Point defects in crystals that contain phosphorus: calculated density of states near the Fermi level and maximum shift of a host atom

For 9 point defects in crystals that contain phosphorus, the density of states near the Fermi level and maximum shift of a host atom were computed with PBE. The program used was VASP. The table summarises the results.

```
crystal  crystal structure                                      defect  DOS within 0.4 eV of the Fermi level (states/eV per atom)  max. shift of a host atom (Å)
WP                 WC type                 P vacancy, cell of 35 atoms                                                       0.48                           0.06
Al3PN2                P3m1  Al vacancy (site 3 of 6), cell of 35 atoms                                                       0.17                           0.47
LaY3P4              I4/mmm   Y vacancy (site 2 of 2), cell of 31 atoms                                                       0.34                           0.11
AlGaSbP                R3m         Sb-on-Ga antisite, cell of 28 atoms                                                       0.07                           0.32
Rh2P          antifluorite          P-on-Rh antisite, cell of 24 atoms                                                       0.33                           0.11
LiCu2P2             I4/mmm          P-on-Li antisite, cell of 25 atoms                                                       0.26                           0.40
In3Sb2P               P3m1          Sb-on-P antisite, cell of 24 atoms                                                       0.07                           0.24
AlIn2P3              P-3m1                In vacancy, cell of 23 atoms                                                       0.55                           0.09
AlBSbP                Pmm2           B-on-P antisite, cell of 32 atoms                                                       0.16                           0.33
```

Of the crystals in the table, 3 contain antimony. Their mean density of states near the Fermi level is 0.10 states/eV per atom, whereas the remaining crystals have a mean of 0.36 states/eV per atom. Broadly speaking, the maximum shift of a host atom decreases as the density of states near the Fermi level increases in this set, so that a higher density of states near the Fermi level generally means a smaller maximum shift of a host atom. Not every crystal fits this picture. For the P-on-Li antisite in LiCu2P2 the density of states near the Fermi level is 0.26 states/eV per atom, which is higher than the 0.07 states/eV per atom of the Sb-on-P antisite in In3Sb2P, but for the Sb-on-P antisite in In3Sb2P the maximum shift of a host atom is 0.24 Å, and that of the P-on-Li antisite in LiCu2P2, 0.40 Å, is larger.